# Computed substitution energy, maximum atomic spin moment and gap between filled and empty levels of point defects in crystals that contain chlorine

This table holds the substitution energy, maximum atomic spin moment and gap between filled and empty levels that I calculated for 8 point defects in crystals that contain chlorine. The calculations were done with PBEsol in Quantum ESPRESSO 7.5.

| crystal | crystal structure | defect | substitution energy (eV) | max. spin moment of an atom (μB) | gap between filled and empty levels (eV) |
|---|---|---|---|---|---|
| NaMnCl3 | R-3 | Fe-doped, cell of 30 atoms | 1.28 | 4.315 | 0.08 |
| CsICl2 | R-3m | Se-doped, cell of 32 atoms | 1.49 | 0.361 | 0.00 |
| TiCdCl6 | – | Nb-doped, sheet, cell of 32 atoms | 1.55 | 0.390 | 0.06 |
| TlCl | Cmcm | Te-doped, cell of 24 atoms | 2.69 | 0.319 | 0.00 |
| CdCl2 | – | S-doped, sheet, cell of 36 atoms | 2.69 | 0.517 | 0.41 |
| Na2HCl | R-3m | S-doped, −0.8% biaxial strain in the (0001) plane, cell of 28 atoms | 3.42 | 0.557 | 0.00 |
| K2NaCl3 | P-3m1 | Se-doped, cell of 24 atoms | 3.58 | 0.685 | 0.00 |
| NaCl | Immm | Te-doped, +0.75% biaxial strain in the (110) plane, cell of 32 atoms | 4.11 | 0.469 | 0.15 |

The gap between filled and empty levels and the maximum atomic spin moment do not appear to be related in any clear way here.